# Table of band gaps for crystals that contain magnesium

This table reports the band gaps of 18 crystals that contain magnesium, calculated with PBE+D3(BJ) using CP2K. Prior to computing the properties, each structure was relaxed with PBEsol. Unlike the other columns, the mean atomic mass comes from the formula alone, not from the calculations.

```
crystal	structure	band gap (eV)	mean atomic mass (u)
SrMgF4	P4/mmm	5.8	31.32
Mg2P2O7	C2/m	5.5	20.23
MgAl2O4	spinel	5.3	20.32
K2MgCl4	I4/mmm	4.9	34.90
Mg2Al3GaO8	Cm	3.4	23.38
Mg3CdH6F2	Amm2	2.8	19.11
Mg5ZnO6	Cmmm	2.7	23.57
Mg5Zn3O8	R3m	2.4	27.85
Mg2ZnCdO4	C2	1.9	36.30
MgZnO2	P3m1	1.7	30.42
MgCdSn2O6	R3	1.4	47.01
MgZn2CdGe2O8	Imm2	1.3	38.62
MgZn3O4	R3m	1.0	35.56
Mg2GeS2O2	Cm	1.0	31.05
MgZn3CdSe5	R3m	1.0	72.77
MgCd3O4	Amm2	0.4	53.19
MgCd4O5	Cm	0.2	55.39
BaMg2Tl	Heusler	0.0	97.58
```

With 5.8 eV, SrMgF4 shows the largest band gap in the table, while the smallest band gap, 0.0 eV, belongs to BaMg2Tl. Moving to entries with a larger band gap, one usually finds that the mean atomic mass is lower. One deviation concerns SrMgF4 and Mg3CdH6F2, where the band gap is larger for SrMgF4 (5.8 eV, compared with 2.8 eV for Mg3CdH6F2) but the mean atomic mass of SrMgF4 (31.32 u) is higher than that of Mg3CdH6F2 (19.11 u). Another exception concerns K2MgCl4 and Mg5Zn3O8: K2MgCl4 has the larger band gap of the two (4.9 eV versus 2.4 eV), yet its mean atomic mass (34.90 u) is higher than that of Mg5Zn3O8 (27.85 u). A mean band gap of 1.3 eV is found for the 7 entries that contain cadmium, while the remaining entries give 3.1 eV. As is usual for PBE+D3(BJ), the calculated band gaps tend to be smaller than measured ones.